## Density and mean nearest-neighbour distance across crystals that contain tellurium

For 18 crystals that contain tellurium, the table gives the density and mean nearest-neighbour distance as calculated with r2SCAN+D3(BJ)-ATM+SOC in the unnamed plane-wave code. The mean atomic mass column is derived from the formula, not computed.

```
crystal	structure	mean atomic mass (u)	density (g/cm³)	mean nearest-neighbour distance (Å)
Bi2Te3	R-3m	160.15	7.61	3.1151
InTe	rock salt	121.21	6.76	3.0994
Sb4Te3Se3	C2/m	110.68	6.02	2.8674
HgCdTe2	R3m	142.05	6.80	2.8231
MgHgTe2	R3m	120.02	5.87	2.7955
In2GeTe	I-42d	107.47	5.52	2.6874
HgZnTe2	R3m	130.29	6.91	2.6857
CdAg2GeTe4	I-42m	113.90	5.94	2.6847
ZnTe	zinc blende	96.49	5.68	2.6357
CdCuAgGeTe4	I-4	108.36	6.00	2.6233
CdCu2GeTe4	I-42m	102.82	6.04	2.6017
MoTeS	P6_3mc	85.20	6.60	2.5210
ReTeS	P6_3mc	115.29	9.13	2.4943
ZnBeTe2	R3m	82.40	5.42	2.4900
Be5CdTe6	P31m	76.92	5.31	2.4651
Zn3Be3TeSe5	Cm	62.14	5.00	2.3100
Li2ZrTeO6	R3	32.87	5.14	1.9443
TeH4CN2	Pnma	21.46	2.60	1.1910
```

- The mean nearest-neighbour distance ranges from 1.1910 Å for TeH4CN2 to 3.1151 Å for Bi2Te3.
- Crystals with a higher mean atomic mass mostly have a larger mean nearest-neighbour distance as well.
- Compare HgZnTe2 and Sb4Te3Se3: the mean atomic mass of HgZnTe2 is higher (130.29 u against 110.68 u), but its mean nearest-neighbour distance is smaller (2.6857 Å against 2.8674 Å).